This page collects calculated change in volume per atom, maximum gap near the Fermi level and distance to the site's neighbours for 9 point defects in crystals that contain arsenic. The calculations used r2SCAN+D3(BJ) as implemented in VASP.

```
crystal    crystal structure                      defect  change in volume (%)  max. gap near the Fermi level (eV)  mean distance to neighbours (Å)
TiZnAs2S8                 C2                     6.25% P                   3.3                                 1.2                           2.0880
B3SbAs2                 P3m1  Te-doped, cell of 24 atoms                   2.4                                 0.8                           2.2614
Ga5SbAs4                 R3m  Zn-doped, cell of 30 atoms                  -0.5                                 0.3                           2.4405
Sn2AsPCl2                 Pm                       25% S                   0.5                                 1.6                           2.5631
As2Te3                   P-1   P-doped, cell of 50 atoms                  -0.2                                 0.6                           2.5718
As2S3                   C2/m                    8.33% Sn                   0.6                                 0.9                           2.6311
GaIn2AsP2               P3m1  Pb-doped, cell of 36 atoms                   1.4                                 0.3                           2.6900
Sb2AsS2                 C2/m  Bi-doped, cell of 30 atoms                   2.5                                 0.3                           2.8586
Bi4As2Se3              P-3m1  Sn-doped, cell of 36 atoms                  -0.1                                 0.5                           3.0355
```

The change in volume per atom and the maximum gap near the Fermi level show no clear relation in this table.